# Density of states near the Fermi level and maximum atomic spin moment for a set of crystals that contain lutetium: calculated values

Calculations with LDA (VWN) in FLEUR MaX-R8.1 were carried out for 6 crystals that contain lutetium. The table gives the resulting density of states near the Fermi level and maximum atomic spin moment. The crystal structures used in these calculations had previously been relaxed with PBE.

| crystal | structure | DOS within 0.2 eV of the Fermi level (states/eV per atom) | max. spin moment of an atom (μB) |
|---|---|---|---|
| LuNi5 | P6/mmm | 1.152 | 0.32 |
| LuRu5 | P6/mmm | 1.915 | 0.00 |
| Lu2Al3Fe | R-3m | 0.843 | 1.81 |
| SmLuIn2 | Heusler | 2.945 | 5.67 |
| TmLuIn2 | Heusler | 3.104 | 1.19 |
| LuFe2B2 | I4/mmm | 0.713 | 1.32 |

Sorting the crystals by density of states near the Fermi level does not bring out any consistent trend in the maximum atomic spin moment.